### Crystals of space group Cmm2, density and volume per atom

Calculated density and volume per atom of 10 crystals of space group Cmm2 are given below. Method: GFN1-xTB. Program: tblite. Mean atomic mass is fixed by the formula and is not a calculated quantity.

| crystal | mean atomic mass (u) | density (g/cm³) | volume per atom (Å³) |
|---|---|---|---|
| Si5Sn2Pb | 73 | 4.736 | 25.6 |
| Si4GeSn3 | 68 | 4.373 | 25.7 |
| Al2Ga2SbAs3 | 67 | 4.688 | 23.9 |
| Al2In2AsP3 | 56 | 3.953 | 23.7 |
| AlGa3As2P2 | 56 | 4.097 | 22.7 |
| ZrHfTi2S8 | 52 | 4.229 | 20.3 |
| Si7Sn | 39 | 2.697 | 24.3 |
| Si7Ge | 34 | 2.389 | 23.4 |
| B2AsN | 28 | 3.444 | 13.3 |
| B7SbN8 | 19 | 3.678 | 8.7 |

Volume per atom ranges from 8.7 Å³ for B7SbN8 to 25.7 Å³ for Si4GeSn3. Volume per atom and mean atomic mass tend to rise together: where volume per atom is larger, mean atomic mass is mostly higher. Against the tendency: volume per atom 24.3 Å³ for Si7Sn and 22.7 Å³ for AlGa3As2P2, mean atomic mass 39 u and 56 u. The mean atomic mass of Si7Sn is thus lower despite its larger volume per atom. The 4 crystals that contain silicon have a mean volume per atom of 24.8 Å³, the others one of 18.8 Å³. Although Al2In2AsP3 and Si7Ge are nearly equal in volume per atom, at 23.7 Å³ and 23.4 Å³, their mean atomic mass differs clearly, at 56 u and 34 u.